## A survey of mean nearest-neighbour distance and density in crystals of space group C2/m

Calculations with PBE in VASP supplied the mean nearest-neighbour distance and density for the 12 crystals of space group C2/m listed here. Whether all of these crystals can be prepared is not something these calculations can settle, and several of them have so far existed only in theory.

\begin{tabular}{lrr}
\hline
crystal & mean nearest-neighbour distance (Å) & density (g/cm³) \\
\hline
GaAlSb2 & 2.8607 & 5.92 \\
La2Al2Au6SiSn & 2.7798 & 10.98 \\
Na & 3.6800 & 1.05 \\
AgAu3S2 & 2.3810 & 9.16 \\
Sr6ZnRu2O12 & 2.1216 & 5.52 \\
LuAg2RuO4 & 2.1021 & 8.11 \\
Si6GeSnO16 & 1.8129 & 4.85 \\
CrFe3 & 2.4318 & 8.27 \\
Zn2Al2GaInO8 & 1.9744 & 5.42 \\
HfIrRu2O8 & 1.9874 & 8.58 \\
Ti3V3C2N4 & 2.0414 & 5.58 \\
Cu5AuSn6 & 2.6343 & 8.45 \\
\hline
\end{tabular}

Of all the entries, La2Al2Au6SiSn shows the highest density and Na the lowest: 10.98 g/cm³ against 1.05 g/cm³. In this table, the density and the mean nearest-neighbour distance show no clear relation to each other.